The following table summarises the shear modulus, Debye temperature and density obtained so far for 10 crystals that contain indium. Every value comes from a calculation with SevenNet-0, run in SevenNet 0.13.0.

| crystal | structure | shear modulus (GPa) | elastic Debye temperature (K) | density (g/cm³) |
|---|---|---|---|---|
| In2CuAu | Cmmm | 13 | 144.9 | 9.5 |
| KInIr | half-Heusler | 22 | 192.6 | 7.2 |
| Ga3InN4 | Pm-3m | 113 | 594.0 | 7.2 |
| SrCaInPd2 | Cc | 14 | 172.6 | 6.1 |
| In2GeSnO7 | Cm | 39 | 361.3 | 5.6 |
| AlInO3 | R3m | 77 | 550.6 | 5.6 |
| YScIn | P3m1 | 9 | 148.5 | 5.3 |
| AlInS3 | R3c | 30 | 340.3 | 4.0 |
| AlGa3InP5 | Imm2 | 29 | 329.3 | 3.8 |
| NaInS | P4/mmm | 9 | 179.5 | 3.3 |

Among these crystals, In2CuAu has the highest density, at 9.5 g/cm³, while NaInS has the lowest, at 3.3 g/cm³. Knowing the density of a crystal in this table tells us little about its shear modulus.